### Point defects in crystals that contain silicon: maximum gap near the Fermi level, change in volume per atom, maximum atomic spin moment and distance to the site's neighbours

For 7 point defects in crystals that contain silicon, the table gives the maximum gap near the Fermi level, change in volume per atom, maximum atomic spin moment and distance to the site's neighbours as calculated with PBEsol in the unnamed code.

| crystal | crystal structure | defect | max. gap near the Fermi level (eV) | change in volume (%) | max. spin moment of an atom (μB) | mean distance to neighbours (Å) |
|---|---|---|---|---|---|---|
| Si2N2O | Cmc2_1 | V-doped, cell of 40 atoms | 2.01 | 1.4 | 0.741 | 1.8292 |
| Si3N4 | I-43d | 4.17% Al | 3.90 | 0.7 | 0.050 | 1.8548 |
| SiGeSnN4 | Pm | 12.5% C | 0.48 | 2.7 | 0.401 | 1.9066 |
| SiO2 | P4_12_12 | 12.5% Au | 2.60 | 0.7 | 0.237 | 1.9401 |
| Ni2SiO4 | spinel | Cl-doped, cell of 28 atoms | 0.51 | 4.8 | 1.540 | 2.1429 |
| ZnAg2SiS4 | Pc | As-doped, cell of 32 atoms | 1.16 | 0.8 | 0.223 | 2.4471 |
| SiSnSe2S2 | C2 | 10% Cl | 0.90 | 1.6 | 0.144 | 2.5785 |

On the whole, the change in volume per atom is smaller where the maximum gap near the Fermi level is larger. Compare V-doped Si2N2O and As-doped ZnAg2SiS4: the maximum gap near the Fermi level of V-doped Si2N2O is larger (2.01 eV against 1.16 eV), but its change in volume per atom is larger (1.4 % against 0.8 %).